## Lattice parameter a and Poisson's ratio for crystals of space group P-4m2

For each of 18 crystals of space group P-4m2, the lattice parameter a and Poisson's ratio were calculated using Stillinger-Weber as implemented in LAMMPS 22 Jul 2025, and the results are collected in the following table.

```
crystal	a (Å)	Poisson's ratio
ZnHgTeS	4.1538	0.349
ZnCdTe2	4.4459	0.316
Cd2TeSe	4.4180	0.281
Cd6SeS5	4.1490	0.229
Cd2SeS	4.1981	0.240
Zn2TeS	4.0809	0.331
Hg2SeS	4.2168	0.340
Hg2TeS	4.3241	0.354
ZnHg3Te4	4.4896	0.345
ZnCd2HgTe4	4.5047	0.321
Cd4TeS3	4.2069	0.254
ZnHgSe2	4.1350	0.331
Zn3CdSe4	4.0833	0.298
HgZnTe2	4.4247	0.342
ZnCdSe2	4.1484	0.287
HgCdTe2	4.5750	0.323
Zn4TeSeS2	4.0159	0.328
HgCdSe2	4.2880	0.298
```

Within this set, the lattice parameter a shows no systematic dependence on the Poisson's ratio. The mean Poisson's ratio is 0.285 for the 10 crystals that contain cadmium and 0.340 for those that do not. The Poisson's ratio ranges from 0.229 for Cd6SeS5 to 0.354 for Hg2TeS.

It should be borne in mind that these calculations give no indication of whether every crystal listed can be synthesised. Some are known only as hypothetical structures.